Calculated values of lattice parameter b and lattice parameter c for crystals of space group Pc that contain tellurium

Calculations with PET-MAD-S 1.6 in UPET gave the lattice parameter b and lattice parameter c of 6 crystals of space group Pc that contain tellurium, which are listed in the table.

```json
[
  {"crystal": "HfTiTe4", "b (Å)": 6.8536, "c (Å)": 7.05},
  {"crystal": "AlGaCu2Te4", "b (Å)": 8.5501, "c (Å)": 7.37},
  {"crystal": "ZnCd2HgTe2Se2", "b (Å)": 8.8431, "c (Å)": 7.63},
  {"crystal": "SnPbTeSe", "b (Å)": 8.6397, "c (Å)": 7.48},
  {"crystal": "Pd2TeSeS2", "b (Å)": 5.8664, "c (Å)": 8.20},
  {"crystal": "ZrWTe4", "b (Å)": 6.8057, "c (Å)": 7.21}
]
```

No clear relation between the lattice parameter b and the lattice parameter c appeared in this table.

Some of the crystals here exist only on paper, and the calculations did not indicate which of them can be made.